For this exercise we calculated the volume per atom and density of 6 crystals of space group I4/mmm that contain hydrogen with LDA, using VASP, and collected the results in the table. Unlike the other values, the mean atomic mass needs no calculation beyond the formula.

```
crystal,volume per atom (Å³),mean atomic mass (u),density (g/cm³)
HgPb2H6,11.69,69.0,9.8
MgPb2H6,11.44,49.4,7.2
CuPb2H6,10.24,53.8,8.7
CdPb2H6,11.70,59.2,8.4
ZnPb2H6,10.89,54.0,8.2
TiH2,6.81,16.6,4.1
```

The volume per atom is largest for CdPb2H6, at 11.70 Å³, and smallest for TiH2, at 6.81 Å³. Crystals with a larger volume per atom mostly have a higher mean atomic mass as well, although this is a tendency rather than a strict rule. The tendency does not hold for MgPb2H6 and CuPb2H6. The volume per atom of MgPb2H6 is larger, 11.44 Å³ against 10.24 Å³, but its mean atomic mass, 49.4 u, is lower than that of CuPb2H6, 53.8 u. Along ZnPb2H6 10.89 Å³, CdPb2H6 11.70 Å³, HgPb2H6 11.69 Å³, where a single element is replaced by the next one down its group, the volume per atom does not move steadily in one direction.